The maximum gap near the Fermi level and distance to the site's neighbours of point defects in crystals that contain selenium from calculation

The table below collects the maximum gap near the Fermi level and distance to the site's neighbours of 17 point defects in crystals that contain selenium, all of which were calculated at the PBEsol level with the unnamed code.

\begin{tabular}{lrrrr}
\hline
crystal & crystal structure & defect & max. gap near the Fermi level (eV) & mean distance to neighbours (Å) \\
\hline
Cd4TeSe2S & Pm & 12.5\% As, +2.25\% biaxial strain in the (010) plane & 0.2 & 2.57 \\
Cu2ZnSnSe4 & I-4 & Cd-doped, cell of 32 atoms & 0.3 & 2.60 \\
Cd5HgSeS5 & P31m & 20\% As & 0.3 & 2.57 \\
Sn3TeSe8 & – & I-doped, sheet, cell of 36 atoms & 0.3 & 3.11 \\
CuBSe2 & I-42d & 25\% Bi & 0.5 & 2.36 \\
Cd3TeSe2 & Cmc2\_1 & Cl-doped, cell of 36 atoms & 0.6 & 2.80 \\
Cd2SeS & P-4m2 & I-doped, cell of 32 atoms & 0.7 & 2.99 \\
Zn5CdTeSe5 & Cm & 20\% Cu & 0.8 & 2.39 \\
GeSe & – & Cu-doped, sheet, cell of 32 atoms & 0.8 & 2.37 \\
InAgSe2O8 & C2/m & F-doped, cell of 48 atoms & 0.8 & 1.99 \\
InSe & – & Sn-doped, sheet, cell of 32 atoms & 1.0 & 2.78 \\
Ag2WSe4 & – & Ta-doped, sheet, cell of 28 atoms & 1.1 & 2.43 \\
In2SeS & – & Sb-doped, sheet, cell of 36 atoms & 1.3 & 2.83 \\
MoSe2 & – & 4.17\% P, sheet & 1.5 & 2.41 \\
In6TeSe3S2 & – & I-doped, sheet, cell of 36 atoms & 1.5 & 2.99 \\
Mg2ZnSe2S & Cmc2\_1 & Cu-doped, cell of 48 atoms & 2.1 & 2.34 \\
BeSe & zinc blende & 3.7\% I & 2.5 & 2.49 \\
\hline
\end{tabular}

The maximum gaps near the Fermi level do not follow the distances to the site's neighbours in any recognisable way across these crystals. Although the distances to the site's neighbours of CuBSe2 with 25% Bi (2.36 Å) and Cu-doped Mg2ZnSe2S (2.34 Å) are almost equal, their maximum gaps near the Fermi level differ markedly, at 0.5 eV and 2.1 eV.